This table covers 10 films that contain platinum. For each crystal it gives density of states near the Fermi level, surface energy and work function, as calculated with PBEsol in VASP.

```
crystal,crystal structure,film,DOS within 0.2 eV of the Fermi level (states/eV per atom),surface energy (J/m²),work function (eV)
Pt6Te5S(010),Cm,17.5 Å,0.4,1.0,4.8
Ga3Pt2(0001),P-3m1,21.0 Å,0.2,1.2,4.5
PdPtSi2(010),Pmn2_1,11.1 Å,0.3,1.8,4.9
PdPtGe2(010),Pmc2_1,18.4 Å,0.4,1.8,4.8
NiPt3(001),C2/c,8.9 Å,1.7,1.9,5.7
ZrPt(001),Cmcm,8.5 Å,0.8,2.1,4.2
PdPt4(100),C2/m,12.0 Å,1.8,2.2,5.6
PtMo(001),Pmma,9.8 Å,0.9,2.5,5.2
Nb2PtRu(110),P4/mmm,6.0 Å,1.1,2.6,4.7
PtIr3(010),Pmmn,5.8 Å,1.4,3.0,5.6
```

At 5.7 eV, NiPt3(001) has the largest work function in the table. At the other end stands ZrPt(001), with 4.2 eV. The work function and the density of states near the Fermi level tend to rise together in this table. One exception is PdPtSi2(010). Its work function of 4.9 eV exceeds the 4.2 eV of ZrPt(001). Its density of states near the Fermi level, 0.3 states/eV per atom, is nevertheless lower than the 0.8 states/eV per atom of ZrPt(001).